I calculated bulk modulus, formation energy, shear modulus and minimum optical phonon frequency for 9 crystals that contain cobalt with MACE-MPA-0, using MACE. The results are collected in the table below.

```
crystal,structure,bulk modulus (GPa),formation energy (eV/atom),shear modulus (GPa),min. optical phonon at Γ (cm⁻¹)
Co3Ru2W,P3m1,243.8,0.1746,98.25,61.2
V2MnCoP2,R3m,215.5,-0.4607,52.30,99.7
MnCoPt6,Pmm2,211.3,-0.1401,60.22,61.2
FeCo2Ni2,C2/m,187.4,-0.0077,88.02,137.6
Al2CoNi,Cmcm,177.3,-0.6206,85.02,130.5
Al4CoIr,Cmmm,142.7,-0.5548,72.31,95.2
Mn3Co3Ni4,P4mm,128.5,0.0153,87.32,67.0
In3CoCu,P3m1,86.8,0.0136,37.95,84.7
CoCu2Ag3Sn6,P-3m1,63.0,0.0254,15.97,35.1
```

- I find the highest minimum optical phonon frequency for FeCo2Ni2 (137.6 cm⁻¹) and the lowest for CoCu2Ag3Sn6 (35.1 cm⁻¹).
- As a rule, the minimum optical phonon frequency is lower where the formation energy is higher, though not in every case.
- An exception is FeCo2Ni2: its formation energy (-0.0077 eV/atom) is higher than that of Al4CoIr (-0.5548 eV/atom), yet its minimum optical phonon frequency (137.6 cm⁻¹) is higher than that of Al4CoIr (95.2 cm⁻¹).
- The 3 crystals that contain nickel have a mean minimum optical phonon frequency of 111.7 cm⁻¹. The others have a mean of 72.9 cm⁻¹.